### Films that contain ruthenium: surface energy, mean nearest-neighbour distance and work function

Below are the surface energy, mean nearest-neighbour distance and work function for 10 films that contain ruthenium, calculated with PBEsol as implemented in VASP.

| crystal | crystal structure | film | surface energy (J/m²) | mean nearest-neighbour distance (Å) | work function (eV) |
|---|---|---|---|---|---|
| Ru2AsP(100) | Pmn2_1 | 9.6 Å | 1.6 | 2.33 | 4.9 |
| AlCoNiRu(110) | F-43m | 6.1 Å | 2.4 | 2.42 | 4.9 |
| CoNiRu(010) | Pmm2 | 12.5 Å | 3.0 | 2.43 | 4.9 |
| Al2CoRu(110) | Heusler | 8.2 Å | 2.6 | 2.49 | 4.8 |
| NiPtRu2(11-20) | P3m1 | 6.7 Å | 3.0 | 2.49 | 4.8 |
| IrRu(11-20) | WC type | 6.8 Å | 3.7 | 2.58 | 4.7 |
| TiTaRu2(110) | P4/mmm | 6.5 Å | 2.6 | 2.63 | 4.7 |
| NbAlRu2(110) | Heusler | 4.3 Å | 2.7 | 2.51 | 4.6 |
| NiRuSiGe(010) | Pmn2_1 | 16.5 Å | 2.5 | 2.35 | 4.6 |
| Ru2SiC(100) | P2_1 | 8.8 Å | 2.2 | 2.07 | 4.4 |

- The mean nearest-neighbour distance is largest for TiTaRu2(110), at 2.63 Å, and smallest for Ru2SiC(100), at 2.07 Å.
- Crystals with a larger mean nearest-neighbour distance tend to have a higher surface energy as well, though the trend is not strict.
- This does not hold for TiTaRu2(110) and CoNiRu(010): the mean nearest-neighbour distance of TiTaRu2(110) is larger (2.63 Å compared with 2.43 Å), but its surface energy is lower, 2.6 J/m² against 3.0 J/m².
- Despite a very similar mean nearest-neighbour distance, 2.33 Å and 2.35 Å, the surface energy of Ru2AsP(100) (1.6 J/m²) is clearly different from that of NiRuSiGe(010) (2.5 J/m²).